**Calculated lattice parameter b, lattice parameter a and density of states near the Fermi level of crystals of space group Pm that contain silicon**

Calculations with rSCAN in VASP 6.6.1 gave the lattice parameter b, lattice parameter a and density of states near the Fermi level of 6 crystals of space group Pm that contain silicon, which the table reports.

| crystal | b (Å) | a (Å) | DOS within 0.2 eV of the Fermi level (states/eV per atom) |
|---|---|---|---|
| Pt4SiGe3 | 3.668 | 5.7636 | 0.233 |
| Ni2PtIrSi2Ge2 | 3.445 | 5.4435 | 0.240 |
| Ni2PdPtSi2Ge2 | 3.483 | 5.4425 | 0.245 |
| CoNi2PtSi2Ge2 | 3.418 | 5.2998 | 0.275 |
| HfTi3Si3Ge | 3.685 | 5.0869 | 0.274 |
| HfTi2Ni2Si3 | 3.688 | 4.6892 | 0.907 |

The lattice parameter a ranges from 4.6892 Å for HfTi2Ni2Si3 to 5.7636 Å for Pt4SiGe3. As a tendency, the crystals with the larger lattice parameters a have the lower densities of states near the Fermi level. The tendency does not hold for CoNi2PtSi2Ge2 compared with HfTi3Si3Ge. Although the lattice parameter a of CoNi2PtSi2Ge2 is larger, at 5.2998 Å against 5.0869 Å, its density of states near the Fermi level of 0.275 states/eV per atom is higher than the 0.274 states/eV per atom of HfTi3Si3Ge.